Table of minimum direct gaps for crystals that contain rubidium

This table gives the minimum direct gaps of 9 crystals that contain rubidium. The values are results of calculations with rSCAN in GPAW. The geometries were not relaxed with the same method. They had been relaxed with PBEsol in advance. The mean atomic mass in the table was not computed. It is fixed by the chemical formula.

```
crystal	mean atomic mass (u)	minimum direct gap (eV)
CsRbSnI6 (F-43m)	122	0.15
RbKPtI6 (F-43m)	120	0.44
CsRbSnI3Br3 (C2)	106	0.92
CsRbZrI3Br3 (C2)	103	2.19
CsRbTiI3Br3 (C2)	99	0.97
Rb2CdPbCl6 (P4/mmm)	70	2.75
Rb2S (antifluorite)	68	2.79
Rb2S (Pnma)	68	2.63
Rb2InAgCl6 (Fm-3m)	61	1.39
```

The minimum direct gap spans a range from 0.15 eV for CsRbSnI6 to 2.79 eV for Rb2S (antifluorite). Crystals with a larger minimum direct gap tend to have a lower mean atomic mass. The rule is not strict. Compare Rb2CdPbCl6 and Rb2InAgCl6. The minimum direct gap of Rb2CdPbCl6 is larger, at 2.75 eV against 1.39 eV. Yet its mean atomic mass is higher: 70 u against 61 u. On average, the minimum direct gap is 0.93 eV for the 5 crystals that contain iodine, and 2.39 eV for the rest.